# Work function and density of states near the Fermi level of films with (0001) faces

The table lists work function and density of states near the Fermi level for 6 films with (0001) faces, all calculated with SCAN in GPAW. Structures were relaxed beforehand with PBEsol.

| crystal | crystal structure | film | work function (eV) | DOS within 0.2 eV of the Fermi level (states/eV per atom) |
|---|---|---|---|---|
| Zr(0001) | hcp | 15.4 Å | 4.318 | 1.15 |
| Au(0001) | P6_3/mmc | 16.8 Å | 5.331 | 0.30 |
| Al(0001) | P6_3/mmc | 16.4 Å | 4.072 | 0.45 |
| Li2AuP(0001) | P6_3/mmc | 11.6 Å | 1.762 | 0.08 |
| TaMo4(0001) | R-3m | 9.1 Å | 4.013 | 0.73 |
| Cu(0001) | hcp | 16.6 Å | 4.933 | 0.32 |

Of all entries, Au(0001) shows the largest work function (5.331 eV) and Li2AuP(0001) the smallest (1.762 eV). No clear trend links the work function to the density of states near the Fermi level here.